Here we collect the minimum direct gap, ionisation energy and electron affinity of 11 films with (11-20) faces. Every value was calculated with rSCAN, using GPAW. All calculations start from crystal structures relaxed with PBEsol.

| crystal | crystal structure | film | minimum direct gap (eV) | ionisation energy (eV) | electron affinity (eV) |
|---|---|---|---|---|---|
| CuH(11-20) | wurtzite | 8.5 Å | 1.154 | 4.7 | 3.737 |
| Zn5Si5Te2C5S3(11-20) | – | 8 Å, Te at the surface | 0.813 | 4.7 | 3.884 |
| SiGe(11-20) | R-3m | 7.9 Å, H-capped | 1.440 | 4.8 | 3.346 |
| Si2Ge(11-20) | P3m1 | 5.9 Å, H-capped | 1.741 | 5.0 | 3.224 |
| In2CS(11-20) | R3m | 7.6 Å | 0.896 | 5.1 | 4.336 |
| InCuTeS(11-20) | R3m | 4.2 Å | 1.351 | 5.3 | 3.906 |
| CuCl(11-20) | wurtzite | 9.3 Å | 1.651 | 5.4 | 3.758 |
| ZnHgSeS(11-20) | P3m1 | 8.0 Å | 1.681 | 5.9 | 4.266 |
| GaP(11-20) | wurtzite | 5.7 Å | 1.731 | 6.0 | 4.642 |
| AlP(11-20) | wurtzite | 11.6 Å | 2.136 | 6.1 | 3.973 |
| CsNbF6(11-20) | R-3 | 12.0 Å | 5.966 | 10.0 | 4.060 |

As a rule of thumb, the minimum direct gap tends to be larger where the ionisation energy is higher. There are exceptions. Not every crystal fits, though. CuCl(11-20) has a higher ionisation energy than Si2Ge(11-20) (5.4 eV against 5.0 eV), yet a smaller minimum direct gap (1.651 eV against 1.741 eV). Comparing In2CS(11-20) with SiGe(11-20) gives a further exception. Although In2CS(11-20) has the higher ionisation energy of the two (5.1 eV versus 4.8 eV), its minimum direct gap is smaller: 0.896 eV for In2CS(11-20) and 1.440 eV for SiGe(11-20). Of all the crystals in the table, CsNbF6(11-20) has the largest minimum direct gap at 5.966 eV, while Zn5Si5Te2C5S3(11-20) has the smallest minimum direct gap at 0.813 eV.